# Formation energy and Fermi velocity across crystals that contain titanium

This brief covers 10 crystals that contain titanium. The formation energy and Fermi velocity in the table come from my PBE calculations in Quantum ESPRESSO 7.5.

```
crystal  structure  formation energy (eV/atom)  mean Fermi velocity (×10⁵ m/s)
LiTiO2         R3m                       -2.56                            3.78
TiTaN2       P-6m2                       -1.29                            2.47
TiCu     CsCl type                       -0.04                            1.93
TiCo       WC type                        0.00                            2.19
TiWC          P3m1                       -0.50                            2.20
TiNbRu2    Heusler                       -0.47                            3.26
TiAlPtW       P4mm                       -0.45                            3.39
TiPtRuW       P4mm                       -0.30                            3.25
TiAl2Co        R3m                       -0.11                            2.14
TiC        WC type                       -0.23                            2.60
```

As a rule, the Fermi velocity is lower where the formation energy is higher, with some exceptions. I note an exception in TiAlPtW and TiTaN2. The formation energy is -0.45 eV/atom for TiAlPtW and -1.29 eV/atom for TiTaN2, and the Fermi velocity is 3.39 ×10⁵ m/s and 2.47 ×10⁵ m/s, so the Fermi velocity of TiAlPtW is higher. I find another exception in TiPtRuW and TiWC: TiPtRuW has the higher formation energy of the two (-0.30 eV/atom versus -0.50 eV/atom) and still shows a higher Fermi velocity (3.25 ×10⁵ m/s versus 2.20 ×10⁵ m/s).